The table below lists the shear modulus, minimum optical phonon frequency and elastic constant C12 of 19 crystals that contain platinum, calculated with SevenNet-0 in SevenNet.

<table>
<tr><th>crystal</th><th>shear modulus (GPa)</th><th>min. optical phonon at Γ (cm⁻¹)</th><th>C12 (GPa)</th></tr>
<tr><td>PdPtSi (half-Heusler)</td><td>40</td><td>149.6</td><td>155.2</td></tr>
<tr><td>Al3NiPt (P3m1)</td><td>38</td><td>110.0</td><td>114.3</td></tr>
<tr><td>Fe2CoPt (I4/mmm)</td><td>34</td><td>103.7</td><td>170.3</td></tr>
<tr><td>FeNi6Pt (P4/mmm)</td><td>57</td><td>102.8</td><td>193.1</td></tr>
<tr><td>CoNiPt (P3m1)</td><td>76</td><td>84.0</td><td>200.2</td></tr>
<tr><td>Co3NiPt (P3m1)</td><td>29</td><td>82.5</td><td>174.8</td></tr>
<tr><td>PdPt (P4/mmm)</td><td>46</td><td>77.6</td><td>105.6</td></tr>
<tr><td>Al2CuPtRu2 (P4mm)</td><td>38</td><td>76.2</td><td>213.1</td></tr>
<tr><td>FeNiPt (P3m1)</td><td>40</td><td>65.8</td><td>215.1</td></tr>
<tr><td>YPtBi (P4_2/mmc)</td><td>21</td><td>59.1</td><td>86.4</td></tr>
<tr><td>FeNi2Pt12 (I4/m)</td><td>44</td><td>59.0</td><td>183.7</td></tr>
<tr><td>NiCu2Pt (P3m1)</td><td>54</td><td>58.0</td><td>157.4</td></tr>
<tr><td>Ni3Pd2Pt3 (P4mm)</td><td>63</td><td>55.5</td><td>196.1</td></tr>
<tr><td>MnFe2NiPt2 (P4/mmm)</td><td>67</td><td>54.7</td><td>245.3</td></tr>
<tr><td>Co2PtSi6 (I4/mmm)</td><td>12</td><td>54.6</td><td>110.5</td></tr>
<tr><td>Fe2Co3Pt3 (P-4m2)</td><td>43</td><td>53.0</td><td>187.7</td></tr>
<tr><td>Ba2AuPtAs2 (P-6m2)</td><td>19</td><td>38.3</td><td>62.3</td></tr>
<tr><td>Ti5Pt5Si2Ge3 (R3m)</td><td>21</td><td>24.4</td><td>134.1</td></tr>
<tr><td>Ga2Pt8Te (P4/mmm)</td><td>27</td><td>23.1</td><td>152.8</td></tr>
</table>

Of all entries, MnFe2NiPt2 has the highest elastic constant C12 (245.3 GPa) and Ba2AuPtAs2 the lowest (62.3 GPa). In general, the higher the shear modulus, the higher the elastic constant C12, although the trend is not strict. An exception: PdPt has a higher shear modulus than Co3NiPt (46 GPa and 29 GPa), but the elastic constant C12 of PdPt, 105.6 GPa, is lower than that of Co3NiPt, 174.8 GPa. Split the table into the 6 crystals that contain iron and the rest. The mean elastic constant C12 is 199.2 GPa for the first group and 143.3 GPa for the second.